This table holds 8 crystals of space group R-3m. The basal-plane Drude plasma energy and lattice parameter c shown for each were calculated with PBE in GPAW.

| crystal | basal-plane Drude plasma energy (eV) | c (Å) |
|---|---|---|
| TaNbC2 | 7.344 | 15.521 |
| PdRu | 7.235 | 13.496 |
| HfTaC2 | 6.104 | 15.841 |
| TiTaC2 | 6.035 | 15.249 |
| ZrTaC2 | 5.902 | 15.923 |
| NbAlC2 | 4.874 | 14.961 |
| TiTaSi2 | 4.473 | 17.854 |
| Bi | 2.295 | 12.130 |

- The highest basal-plane Drude plasma energy in the table belongs to TaNbC2 (7.344 eV), the lowest to Bi (2.295 eV).
- Sorting the table by lattice parameter c does not bring the basal-plane Drude plasma energy values into any recognizable order.
- Moving one element down its group gives TiTaC2 6.035 eV, ZrTaC2 5.902 eV, HfTaC2 6.104 eV. The basal-plane Drude plasma energy follows no steady trend here.